Crystals of three elements: bulk modulus, density and transverse speed of sound

Below are 9 crystals of three elements with their bulk modulus, density and transverse speed of sound. All values come from SevenNet-0 calculations run in SevenNet 0.13.0.

| crystal | structure | bulk modulus (GPa) | density (g/cm³) | transverse speed of sound (km/s) |
|---|---|---|---|---|
| Zr2Nb3N5 | C2/m | 275.7 | 7.617 | 3.2 |
| TiCrC2 | R-3m | 268.8 | 5.615 | 4.3 |
| Si2GeO6 | Cm | 205.9 | 4.585 | 5.0 |
| TiTaO4 | P2_1/c | 197.5 | 7.021 | 3.2 |
| Fe2Ni5Pt | Pmmm | 182.7 | 10.712 | 2.2 |
| Zn4Cd3O7 | Imm2 | 114.2 | 5.921 | 2.2 |
| Pd4Se5S3 | R3 | 78.3 | 6.628 | 1.0 |
| Sn3PbS4 | Pm-3m | 53.2 | 5.635 | 1.9 |
| Si3Ge4Pb | Amm2 | 50.4 | 4.912 | 1.4 |

Fe2Ni5Pt has the highest density, at 10.712 g/cm³. Si2GeO6 has the lowest, at 4.585 g/cm³. We see no clear link between the density and the bulk modulus among these crystals.